Calculated density of states near the Fermi level, work function and mean nearest-neighbour distance of films that contain boron

For 19 films that contain boron, the density of states near the Fermi level, work function and mean nearest-neighbour distance were computed with PBE. The program used was the unnamed code. The table summarises the results.

```json
[
  {"crystal": "Ti3BSe2(001)", "crystal structure": "–", "film": "9 Å, B at the surface", "DOS within 0.2 eV of the Fermi level (states/eV per atom)": 0.73, "work function (eV)": 4.219, "mean nearest-neighbour distance (Å)": 2.4148},
  {"crystal": "AlBSb2(11-20)", "crystal structure": "R3m", "film": "6.1 Å", "DOS within 0.2 eV of the Fermi level (states/eV per atom)": 0.26, "work function (eV)": 4.064, "mean nearest-neighbour distance (Å)": 2.2618},
  {"crystal": "Fe3Co2B5(010)", "crystal structure": "–", "film": "7 Å, Co at the surface", "DOS within 0.2 eV of the Fermi level (states/eV per atom)": 0.81, "work function (eV)": 5.185, "mean nearest-neighbour distance (Å)": 1.9225},
  {"crystal": "In2BSb2P(11-20)", "crystal structure": "P3m1", "film": "6.3 Å", "DOS within 0.2 eV of the Fermi level (states/eV per atom)": 0.25, "work function (eV)": 4.134, "mean nearest-neighbour distance (Å)": 2.3562},
  {"crystal": "FeCoB2(010)", "crystal structure": "P2_1/m", "film": "9.0 Å", "DOS within 0.2 eV of the Fermi level (states/eV per atom)": 0.63, "work function (eV)": 5.057, "mean nearest-neighbour distance (Å)": 1.9341},
  {"crystal": "Ti2BC(100)", "crystal structure": "–", "film": "9 Å, Ti at the surface", "DOS within 0.2 eV of the Fermi level (states/eV per atom)": 0.37, "work function (eV)": 3.150, "mean nearest-neighbour distance (Å)": 2.0065},
  {"crystal": "Mn2WB4(010)", "crystal structure": "Immm", "film": "4.6 Å", "DOS within 0.2 eV of the Fermi level (states/eV per atom)": 0.61, "work function (eV)": 5.027, "mean nearest-neighbour distance (Å)": 1.9479},
  {"crystal": "ZrTi3B2C2(100)", "crystal structure": "–", "film": "9 Å, Zr at the surface", "DOS within 0.2 eV of the Fermi level (states/eV per atom)": 0.40, "work function (eV)": 3.099, "mean nearest-neighbour distance (Å)": 2.0194},
  {"crystal": "FeNiB2(100)", "crystal structure": "I-4m2", "film": "5.9 Å", "DOS within 0.2 eV of the Fermi level (states/eV per atom)": 0.57, "work function (eV)": 4.882, "mean nearest-neighbour distance (Å)": 1.9185},
  {"crystal": "Ti3MnB2C2(100)", "crystal structure": "–", "film": "9 Å, Mn at the surface", "DOS within 0.2 eV of the Fermi level (states/eV per atom)": 0.70, "work function (eV)": 4.333, "mean nearest-neighbour distance (Å)": 1.9718},
  {"crystal": "AlInB2N4(010)", "crystal structure": "–", "film": "10 Å, In at the surface", "DOS within 0.2 eV of the Fermi level (states/eV per atom)": 0.22, "work function (eV)": 4.096, "mean nearest-neighbour distance (Å)": 1.6902},
  {"crystal": "ScNbB2(100)", "crystal structure": "Pmn2_1", "film": "7.9 Å", "DOS within 0.2 eV of the Fermi level (states/eV per atom)": 0.45, "work function (eV)": 3.503, "mean nearest-neighbour distance (Å)": 2.0626},
  {"crystal": "Ni2B(100)", "crystal structure": "I4/mcm", "film": "5.0 Å", "DOS within 0.2 eV of the Fermi level (states/eV per atom)": 0.64, "work function (eV)": 4.351, "mean nearest-neighbour distance (Å)": 1.9690},
  {"crystal": "B7Sb2P5(110)", "crystal structure": "–", "film": "11 Å, Sb at the surface", "DOS within 0.2 eV of the Fermi level (states/eV per atom)": 0.16, "work function (eV)": 4.000, "mean nearest-neighbour distance (Å)": 1.9636},
  {"crystal": "FeCo3B2(110)", "crystal structure": "Fmm2", "film": "5.5 Å", "DOS within 0.2 eV of the Fermi level (states/eV per atom)": 0.91, "work function (eV)": 4.558, "mean nearest-neighbour distance (Å)": 2.0399},
  {"crystal": "WB(110)", "crystal structure": "I4_1/amd", "film": "5.6 Å", "DOS within 0.2 eV of the Fermi level (states/eV per atom)": 0.48, "work function (eV)": 4.726, "mean nearest-neighbour distance (Å)": 2.0733},
  {"crystal": "TiFeB2(100)", "crystal structure": "Pmn2_1", "film": "6.0 Å", "DOS within 0.2 eV of the Fermi level (states/eV per atom)": 0.56, "work function (eV)": 4.286, "mean nearest-neighbour distance (Å)": 1.9620},
  {"crystal": "FeB(010)", "crystal structure": "–", "film": "7 Å, Fe at the surface", "DOS within 0.2 eV of the Fermi level (states/eV per atom)": 0.92, "work function (eV)": 4.803, "mean nearest-neighbour distance (Å)": 1.9323},
  {"crystal": "Mn2Fe3B5(010)", "crystal structure": "–", "film": "7 Å, Mn at the surface", "DOS within 0.2 eV of the Fermi level (states/eV per atom)": 0.66, "work function (eV)": 4.591, "mean nearest-neighbour distance (Å)": 1.9340}
]
```

Of the crystals in the table, FeB(010) has the highest density of states near the Fermi level, 0.92 states/eV per atom, and B7Sb2P5(110) has the lowest, 0.16 states/eV per atom. There is a general tendency for the work function to be larger where the density of states near the Fermi level is higher. The trend does not hold for Ti3BSe2(001) and FeNiB2(100). Although the density of states near the Fermi level of Ti3BSe2(001) is higher (0.73 states/eV per atom compared with 0.57 states/eV per atom), its work function of 4.219 eV is smaller than the 4.882 eV of FeNiB2(100). It is useful to divide the table into two groups. For the 3 crystals that contain antimony, the mean density of states near the Fermi level is 0.22 states/eV per atom. For the other crystals it is 0.60 states/eV per atom.